**Crystals that contain phosphorus: mean nearest-neighbour distance, formation energy and density**

For 10 crystals that contain phosphorus, we calculated the mean nearest-neighbour distance, formation energy and density with r2SCAN in the unnamed plane-wave code, and the results are listed in the table. Unlike the other columns, the mean atomic mass needs no calculation, since the formula alone fixes it.

```
crystal               mean nearest-neighbour distance (Å)  formation energy (eV/atom)  density (g/cm³)  mean atomic mass (u)
Hg6As3P (R-3m)                                     2.7085                      0.3609            9.183                145.93
Nb4As3P (P1)                                       2.5836                     -0.8689            7.581                 78.42
Co2P (antifluorite)                                2.2109                     -0.4774            7.427                 49.61
Ni3P (P6_322)                                      2.1427                     -0.1464            7.128                 51.76
ZnSnBiP (I2_12_12_1)                               2.5315                     -0.0387            6.279                106.01
In6Sb3As2P (P31m)                                  2.6637                     -0.2686            5.460                102.92
Ga6Sb3As2P (P31m)                                  2.4727                     -0.2900            5.274                 80.37
In5BP6 (Cm)                                        2.3103                     -0.2606            4.675                 64.23
CdGeP2 (I-42d)                                     2.3938                     -0.1706            4.565                 61.75
Ga4P3N (P-43m)                                     2.1604                     -0.3881            4.518                 48.23
```

Of all the crystals listed, Hg6As3P has the largest mean nearest-neighbour distance (2.7085 Å) and Ni3P the smallest (2.1427 Å). On the whole, mean atomic mass and mean nearest-neighbour distance move in the same direction here. Crystals with a higher mean atomic mass mostly show a larger mean nearest-neighbour distance. Ni3P and Co2P run against this: Ni3P has the higher mean atomic mass (51.76 u against 49.61 u), yet its mean nearest-neighbour distance is smaller (2.1427 Å against 2.2109 Å).